### Table of density of states near the Fermi level and Fermi velocity for crystals of four elements

The calculations used PW91 as implemented in GPAW 26.7.0. They were carried out for 8 crystals of four elements. The table gives the resulting density of states near the Fermi level and Fermi velocity. The geometries come from a prior relaxation with r2SCAN. The mean atomic mass was taken from the formula. The calculations do not affect it.

| crystal | mean atomic mass (u) | DOS within 0.2 eV of the Fermi level (states/eV per atom) | mean Fermi velocity (×10⁵ m/s) |
|---|---|---|---|
| TaPtIrW (Pmm2) | 188 | 0.68 | 4.150 |
| PtIrRuW (Pmm2) | 168 | 0.86 | 3.341 |
| PtIrWMo (Pmm2) | 167 | 0.52 | 5.280 |
| NbPtIrW (Pmm2) | 166 | 0.70 | 4.392 |
| LuYZrTa (Pmm2) | 134 | 1.07 | 2.405 |
| HgSnTeSe (Pmm2) | 131 | 0.20 | 6.707 |
| GaGePbH (P3m1) | 88 | 0.22 | 5.787 |
| CaGeCO (P3m1) | 35 | 0.94 | 1.681 |

The table shows a tendency. A higher Fermi velocity usually comes with a lower density of states near the Fermi level. NbPtIrW and TaPtIrW go against this tendency. NbPtIrW has the higher Fermi velocity, 4.392 ×10⁵ m/s against 4.150 ×10⁵ m/s. Yet its density of states near the Fermi level is higher, 0.70 states/eV per atom against 0.68 states/eV per atom. The highest density of states near the Fermi level in the table belongs to LuYZrTa, with 1.07 states/eV per atom. The lowest belongs to HgSnTeSe, with 0.20 states/eV per atom.